Maximum zone-centre phonon frequency without LO shift, bulk modulus and volume per atom of crystals of space group Imm2 that contain selenium

This table holds 6 crystals of space group Imm2 that contain selenium. For each one it gives the maximum zone-centre phonon frequency without LO shift, bulk modulus and volume per atom, as calculated with PBEsol in Quantum ESPRESSO 7.5.

\begin{tabular}{lrrr}
\hline
crystal & max. phonon at Γ, no LO shift (cm⁻¹) & bulk modulus (GPa) & volume per atom (Å³) \\
\hline
Zn2BeSe2S & 526.08 & 75 & 19.375 \\
Zn2HgSe2S & 276.26 & 64 & 23.224 \\
Hg3SeS2 & 272.17 & 57 & 26.560 \\
CdHg2Se3 & 184.52 & 52 & 28.710 \\
Mg3Te2Se & 280.04 & 40 & 30.774 \\
Al2SeS2 & 436.50 & 33 & 22.240 \\
\hline
\end{tabular}

In most cases, a crystal with a higher maximum zone-centre phonon frequency without LO shift has a smaller volume per atom. This is a tendency, not a law. Compare Mg3Te2Se and Hg3SeS2: maximum zone-centre phonon frequency without LO shift 280.04 cm⁻¹ and 272.17 cm⁻¹, volume per atom 30.774 Å³ and 26.560 Å³. Here the crystal with the higher maximum zone-centre phonon frequency without LO shift has the larger volume per atom, against the trend.